The following table summarizes calculated electron affinity, minimum direct gap and ionisation energy for 8 films with (010) faces that contain sulfur. The calculations employed PBEsol as implemented in VASP. The geometries used here were obtained from an earlier relaxation with PBE.

<table>
<tr><th>crystal</th><th>crystal structure</th><th>film</th><th>electron affinity (eV)</th><th>minimum direct gap (eV)</th><th>ionisation energy (eV)</th></tr>
<tr><td>Na2S(010)</td><td>Pnma</td><td>10.8 Å</td><td>2.3</td><td>1.8</td><td>4.1</td></tr>
<tr><td>Na2LaLuS4(010)</td><td>C2/m</td><td>10.1 Å</td><td>2.7</td><td>2.1</td><td>4.7</td></tr>
<tr><td>Sn2Pb3S5(010)</td><td>C2/m</td><td>4.2 Å</td><td>3.3</td><td>1.6</td><td>4.8</td></tr>
<tr><td>Li4SiGeS6(010)</td><td>Cm</td><td>11.8 Å</td><td>3.6</td><td>2.5</td><td>6.0</td></tr>
<tr><td>BiSbTe2S(010)</td><td>C2/m</td><td>8.4 Å</td><td>4.1</td><td>1.0</td><td>5.0</td></tr>
<tr><td>In2Te2S(010)</td><td>Cm</td><td>8.5 Å</td><td>4.2</td><td>1.3</td><td>5.5</td></tr>
<tr><td>ZnBe3TeSe2S(010)</td><td>Cm</td><td>11.4 Å</td><td>4.2</td><td>1.6</td><td>5.9</td></tr>
<tr><td>GaInS3(010)</td><td>Cm</td><td>5.8 Å</td><td>4.4</td><td>1.9</td><td>6.2</td></tr>
</table>

Crystals with a higher ionisation energy tend to have a larger electron affinity. A counterexample is given by Li4SiGeS6(010) and In2Te2S(010). With an ionisation energy of 6.0 eV, Li4SiGeS6(010) exceeds In2Te2S(010) (5.5 eV) in this respect, but its electron affinity, 3.6 eV, is smaller than the 4.2 eV found for In2Te2S(010). The 3 crystals that contain tellurium have a mean electron affinity of 4.2 eV, compared with 3.3 eV for the remaining entries. Among the crystals considered, GaInS3(010) has the largest electron affinity (4.4 eV), while Na2S(010) has the smallest (2.3 eV).